**Calculated formation energy and volume per atom of crystals of space group P4/nmm**

For 9 crystals of space group P4/nmm, the table gives formation energy and volume per atom. The values come from optB88-vdW calculations that I run in CP2K 2026.2.

```
crystal    formation energy (eV/atom)  volume per atom (Å³)
ZrTaSi                         −0.657                18.330
LaPd2Sb2                       −0.758                23.997
SrGeN2                         −0.548                14.575
TiTaSi                         −0.454                16.707
ZrSiS                          −1.356                17.188
LaGa2Pd2                       −0.827                20.169
TaVSi                          −0.131                15.713
LaGaPd2Sb                      −0.836                21.914
SrSiN2                         −1.074                12.945
```

The formation energy ranges from −1.356 eV/atom for ZrSiS up to −0.131 eV/atom for TaVSi. I see no clear relation between the volume per atom and the formation energy in this table. Averaged over the crystals that contain tantalum, 3 in all, the formation energy is −0.414 eV/atom. For the rest it is −0.900 eV/atom.